Results for crystals of two elements, bulk modulus, longitudinal speed of sound, minimum optical phonon frequency and mean nearest-neighbour distance

The table lists the bulk modulus, longitudinal speed of sound, minimum optical phonon frequency and mean nearest-neighbour distance of 9 crystals of two elements. All values were calculated with MACE-MPA-0 in MACE.

| crystal | bulk modulus (GPa) | longitudinal speed of sound (km/s) | min. optical phonon at Γ (cm⁻¹) | mean nearest-neighbour distance (Å) |
|---|---|---|---|---|
| Mo3B (Cmcm) | 284.98 | 6.56 | 91 | 2.328 |
| CoSi2 (fluorite) | 193.60 | 7.69 | 314 | 2.329 |
| MnFe3 (P2/m) | 117.12 | 5.26 | 114 | 2.439 |
| FeCo7 (Cmm2) | 181.16 | 5.65 | 110 | 2.478 |
| Cu2Ru (Immm) | 193.48 | 5.21 | 132 | 2.520 |
| Ni2Pd (Immm) | 181.72 | 5.31 | 139 | 2.556 |
| VCu3 (P6_3/mmc) | 131.07 | 4.98 | 74 | 2.599 |
| NbMo (Cmme) | 252.10 | 6.08 | 97 | 2.730 |
| SiPb3 (R3m) | 34.60 | 2.37 | 28 | 2.776 |

- On the whole, the longitudinal speed of sound is higher in crystals whose bulk modulus is higher. The trend is not without exceptions.
- One exception is Cu2Ru compared with FeCo7: Cu2Ru has the higher bulk modulus of the two (193.48 GPa against 181.16 GPa), yet its longitudinal speed of sound is lower (5.21 km/s against 5.65 km/s).
- The bulk modulus is almost equal for CoSi2 (193.60 GPa) and Cu2Ru (193.48 GPa). The longitudinal speed of sound, however, is 7.69 km/s for CoSi2 and 5.21 km/s for Cu2Ru.
- At the top of the range in bulk modulus stands Mo3B, with 284.98 GPa. At the bottom stands SiPb3, with 34.60 GPa.